# Calculated bulk modulus and shear modulus of crystals of space group C2/m

I've put the bulk modulus and shear modulus of 11 crystals of space group C2/m into the table below. The figures come from r2SCAN calculations run in the unnamed code. The mean atomic mass isn't a calculated result, of course: it follows directly from the formula.

| crystal | bulk modulus (GPa) | mean atomic mass (u) | shear modulus (GPa) |
|---|---|---|---|
| Ti2NiS4 | 97.74 | 40.4 | 56.95 |
| NbO2 | 182.64 | 41.6 | 59.40 |
| GeSnSeS3 | 49.20 | 61.1 | 31.13 |
| HfZn3AlGa2 | 88.41 | 77.3 | 53.47 |
| Ca6Ge2SO | 50.41 | 43.4 | 24.76 |
| TaCo5 | 206.28 | 79.3 | 85.37 |
| Co2Ni4Pt3 | 229.05 | 104.2 | 97.71 |
| NbRu4Mo | 273.32 | 98.9 | 82.92 |
| Mg6Te5Se | 51.80 | 71.9 | 35.17 |
| Al2GaIn3N6 | 218.83 | 46.0 | 129.46 |
| Sc3AlN4 | 221.09 | 27.2 | 159.96 |

On the whole, crystals with a higher bulk modulus also have a higher shear modulus, though not without exceptions. NbRu4Mo goes against this: its bulk modulus is higher than that of Al2GaIn3N6 (273.32 GPa against 218.83 GPa), yet its shear modulus is lower (82.92 GPa against 129.46 GPa).

The shear modulus ranges from 24.76 GPa for Ca6Ge2SO up to 159.96 GPa for Sc3AlN4. The mean shear modulus is 114.30 GPa for the 3 crystals that contain aluminium and 59.18 GPa for all the others.